Films with (010) faces that contain selenium: calculated mean nearest-neighbour distance and ionisation energy

The following table summarizes the mean nearest-neighbour distance and ionisation energy calculated for 8 films with (010) faces that contain selenium, where every calculation used r2SCAN in the unnamed plane-wave code.

| crystal | crystal structure | film | mean nearest-neighbour distance (Å) | ionisation energy (eV) |
|---|---|---|---|---|
| BaSe2(010) | C2/c | 9.6 Å | 2.6794 | 4.46 |
| Pb7Se2S5(010) | C2/m | 8.5 Å | 2.7504 | 4.57 |
| Pb3Se2S(010) | Immm | 6.0 Å | 2.7486 | 4.60 |
| Mg6Se5S(010) | C2/m | 5.7 Å | 2.6242 | 4.77 |
| FeAsSe(010) | P2_1/c | 5.8 Å | 2.2888 | 4.92 |
| Ga2HgSe2(010) | – | 9 Å, Se at the surface | 2.5688 | 5.15 |
| PdSe2(010) | Pa-3 | 6.4 Å | 2.4668 | 5.29 |
| Mg2Cd3Te3Se2(010) | Cm | 4.5 Å | 2.6040 | 6.01 |

The highest ionisation energy in the table is found for Mg2Cd3Te3Se2(010), at 6.01 eV, and the lowest for BaSe2(010), at 4.46 eV. The ionisation energy tends to decrease as the mean nearest-neighbour distance increases, so that crystals whose mean nearest-neighbour distance is larger mostly show a lower ionisation energy. This trend does not hold for every pair, however. Of Mg2Cd3Te3Se2(010) and FeAsSe(010), Mg2Cd3Te3Se2(010) has the larger mean nearest-neighbour distance (2.6040 Å against 2.2888 Å), yet its ionisation energy (6.01 eV) is higher than that of FeAsSe(010) (4.92 eV).